# Maximum gap near the Fermi level and change in volume per atom for point defects in crystals that contain nitrogen

We calculated the maximum gap near the Fermi level and change in volume per atom of 11 point defects in crystals that contain nitrogen at the r2SCAN level with the unnamed plane-wave code. The values are listed in the table below.

| crystal | crystal structure | defect | max. gap near the Fermi level (eV) | change in volume (%) |
|---|---|---|---|---|
| BeSiN2 | Pna2_1 | B-doped, cell of 64 atoms | 5.733 | -1.2 |
| ScAl2InN4 | I-4 | Zr-doped, cell of 32 atoms | 2.877 | 1.2 |
| Al4GaInN6 | Cm | O-doped, cell of 48 atoms | 2.536 | 0.8 |
| Si3GeSn2N8 | Pm | In-doped, cell of 28 atoms | 2.480 | 0.2 |
| ScGa5N6 | R3 | O-doped, cell of 24 atoms | 2.203 | 1.8 |
| AlGa7N8 | P3m1 | 14.3% Mg | 1.675 | 1.9 |
| Mg3BN3 | P6_3/mmc | Ga-doped, cell of 56 atoms | 1.605 | 1.5 |
| ScAlN2 | Cm | Ge-doped, cell of 36 atoms | 1.288 | 0.3 |
| Sc4AlN5 | Immm | 10% O | 0.878 | -0.3 |
| YN | rock salt | 6.25% Sr | 0.710 | 1.4 |
| LaY4N5 | R-3m | O-doped, cell of 30 atoms | 0.619 | -0.5 |

The change in volume per atom ranges from -1.2 % for B-doped BeSiN2 to 1.9 % for AlGa7N8 with 14.3% Mg. For the crystals considered here, knowing the change in volume per atom gives little indication of the maximum gap near the Fermi level. A mean change in volume per atom of 1.5 % is found for the 3 crystals that contain gallium, and a mean of 0.3 % for all others.